Below are 6 crystals that contain aluminium. Their degree of spin polarisation near the Fermi level, mean nearest-neighbour distance, maximum atomic spin moment and density come from calculations with PBE in VASP 6.6.1.

| crystal | structure | degree of spin polarisation (%) | mean nearest-neighbour distance (Å) | max. spin moment of an atom (μB) | density (g/cm³) |
|---|---|---|---|---|---|
| AlCo | C2/m | 24 | 2.4271 | 0.5 | 5.901 |
| MnAlCoCu | P4mm | 3 | 2.5158 | 3.4 | 6.748 |
| Nb2AlCo | F-43m | 40 | 2.7226 | 0.8 | 7.261 |
| AlCo4Si | P-6m2 | 42 | 2.3323 | 0.7 | 7.262 |
| AlCo2Ag | P-6m2 | 52 | 2.5274 | 1.1 | 7.856 |
| TiAl2Ir | I4/mmm | 79 | 2.6804 | 0.9 | 8.266 |

There is a trend in the table. Crystals with a higher degree of spin polarisation near the Fermi level tend to have a higher density. Compare AlCo with MnAlCoCu. The degree of spin polarisation near the Fermi level is higher for AlCo (24 %) than for MnAlCoCu (3 %). But the density of AlCo (5.901 g/cm³) is lower than that of MnAlCoCu (6.748 g/cm³).